Calculations with LDA in VASP 6.6.1 gave the refractive index and transverse speed of sound of 9 crystals that contain tin shown in the table. Mean atomic masses are obtained from the formulas and are independent of the calculations.

| crystal | structure | long-wavelength refractive index | transverse speed of sound (km/s) | mean atomic mass (u) |
|---|---|---|---|---|
| SnSiO4 | I-4m2 | 1.9 | 3.7 | 35 |
| SnSiO4 | I4_1md | 2.0 | 4.2 | 35 |
| SnSiO4 | Cmmm | 2.0 | 4.7 | 35 |
| Hf4TiSi2SnO16 | P-4m2 | 2.1 | 3.2 | 50 |
| BaSnO3 | cubic perovskite | 2.2 | 3.7 | 61 |
| BaSrTiSnO6 | Pmm2 | 2.2 | 3.9 | 49 |
| K2SnBiAsS6 | P3 | 2.7 | 2.0 | 61 |
| K2SnBi2S6 | P-31m | 2.7 | 2.0 | 73 |
| SiSn3C4 | P-43m | 3.0 | 4.1 | 54 |

A higher mean atomic mass mostly goes with a higher refractive index. BaSnO3 and SiSn3C4 do not follow this tendency. The mean atomic mass of BaSnO3 is higher (61 u vs. 54 u), yet its refractive index is lower than that of SiSn3C4 (2.2 vs. 3.0). Refractive index: maximum 3.0 for SiSn3C4, minimum 1.9 for SnSiO4 (I-4m2).

Whether each crystal can be synthesised is not determined by calculations of this kind, and some of them are hypothetical.